# Calculated Poisson's ratio and Young's modulus of crystals of space group R-3m

The following table collects Poisson's ratio and Young's modulus for 7 crystals of space group R-3m. These are calculated values, obtained with PET-OMat-S using UPET 0.3.1.

```
crystal	Poisson's ratio	Young's modulus (GPa)
HfAu3	0.41	76.42
AlFe2Sn	0.28	194.12
SmLuTe2	0.34	59.54
Ir4SiGe	0.43	99.15
Ta5W2C7	0.28	428.69
Ta4MoC5	0.27	444.19
Zn3In2	0.36	35.32
```

Of all the crystals listed, Ir4SiGe has the highest Poisson's ratio, at 0.43. The lowest Poisson's ratio belongs to Ta4MoC5, at 0.27. Crystals with a higher Young's modulus tend to have a lower Poisson's ratio. An exception is Ir4SiGe. Its Young's modulus (99.15 GPa) is higher than that of SmLuTe2 (59.54 GPa), while its Poisson's ratio (0.43) is higher than that of SmLuTe2 (0.34).